### Effective hole mass and band gap across crystals of space group C2/m

Below are 10 crystals of space group C2/m. For each, effective hole mass and band gap were computed with PBE in CP2K. All crystal structures had been relaxed with PBEsol before these calculations.

```
crystal	hole mass (mₑ)	band gap (eV)
Y2Si2O7	2.580	5.0
NaLiY2Se4	0.513	1.7
HfTi3O8	2.502	1.9
Y5ScTa2O14	2.405	3.5
Ti3SiO8	2.193	1.5
Sc2AlN3	0.400	0.4
SnSiO4	1.595	2.1
Sc4InN5	0.530	0.7
LaY5Nb2O14	1.999	2.9
YGaO3	2.487	2.9
```

The largest effective hole mass belongs to Y2Si2O7 (2.580 mₑ), and the smallest effective hole mass to Sc2AlN3 (0.400 mₑ). Sort the rows by band gap, and the effective hole mass mostly rises along with it. LaY5Nb2O14 and HfTi3O8 go against this. LaY5Nb2O14 has the larger band gap (2.9 eV against 1.9 eV) but the smaller effective hole mass (1.999 mₑ against 2.502 mₑ). Split the table. The 7 crystals that contain oxygen average 2.252 mₑ in effective hole mass, the remaining ones 0.481 mₑ.